The table lists volume per atom, lattice parameter c and density for 8 crystals of space group I4/mmm that contain silicon. All values were calculated with rSCAN in VASP.

```
crystal   volume per atom (Å³)   c (Å)  density (g/cm³)
WSi2                      13.4   7.799              9.9
YNi2Si2                   14.7   9.472              5.9
HfCo2Si2                  13.0   9.526              9.0
HfNi2Si2                  13.3   9.603              8.8
LaNi2Si2                  16.2   9.635              6.4
LuPd2Si2                  16.5   9.955              8.9
SrPd2Si2                  18.5   9.977              6.4
NdAu2Si2                  19.1  10.203             10.4
```

The density and the lattice parameter c show no clear relation in this table. At the top of the density range is NdAu2Si2, with 10.4 g/cm³. At the bottom is YNi2Si2, with 5.9 g/cm³.